**Data set: refractive index, static permittivity and volume per atom of crystals of three elements**

The data set covers 7 crystals of three elements. Their refractive index, static permittivity and volume per atom are computed values, from r2SCAN calculations run in the unnamed plane-wave code.

```
crystal	structure	long-wavelength refractive index	static relative permittivity	volume per atom (Å³)
ZnSiAs2	I-42d	3.313	12.61	21.461
Si3Sn3N8	Cc	2.218	11.98	13.348
Zn6SeS5	P31m	2.354	8.58	20.084
Li2HfF6	P-31m	1.493	8.52	10.860
Si2N2O	Cmc2_1	1.787	5.94	11.868
Si2SnO6	C2	1.631	5.50	14.016
HfSiO4	F-43m	1.468	3.73	22.952
```

Sorting by refractive index does not bring the values of volume per atom into any recognisable order. At 22.952 Å³, the volume per atom of HfSiO4 is the largest in the table, whereas that of Li2HfF6, at 10.860 Å³, is the smallest. For Li2HfF6 and HfSiO4, the refractive index is much the same, 1.493 as against 1.468. The volume per atom is not: 10.860 Å³ for Li2HfF6 and 22.952 Å³ for HfSiO4.